This section collects mean nearest-neighbour distance, surface energy and ionisation energy for 7 films with (110) faces. All values are my own PBE+D3 results from SIESTA.

| crystal | crystal structure | film | mean nearest-neighbour distance (Å) | surface energy (J/m²) | ionisation energy (eV) |
|---|---|---|---|---|---|
| AlN(110) | zinc blende | 6.2 Å | 1.8400 | 2.73 | 5.80 |
| CdO(110) | zinc blende | 5.4 Å | 2.1476 | 1.06 | 5.49 |
| ZnSe(110) | zinc blende | 11.9 Å | 2.4518 | 0.59 | 5.85 |
| CdS(110) | zinc blende | 10.3 Å | 2.5170 | 0.62 | 5.84 |
| CsF(110) | rock salt | 4.3 Å | 2.7387 | 0.37 | 4.80 |
| CsKF2(110) | P4/mmm | 11.7 Å | 2.7723 | 0.24 | 4.93 |
| InSb(110) | zinc blende | 11.7 Å | 2.8559 | 0.54 | 4.39 |

The mean nearest-neighbour distance ranges from 1.8400 Å for AlN(110) to 2.8559 Å for InSb(110). Crystals with a larger mean nearest-neighbour distance mostly have a lower surface energy. The tendency does not hold for CdS(110) and ZnSe(110). Although CdS(110) has the larger mean nearest-neighbour distance, 2.5170 Å compared with 2.4518 Å, its surface energy of 0.62 J/m² is higher than the 0.59 J/m² of ZnSe(110).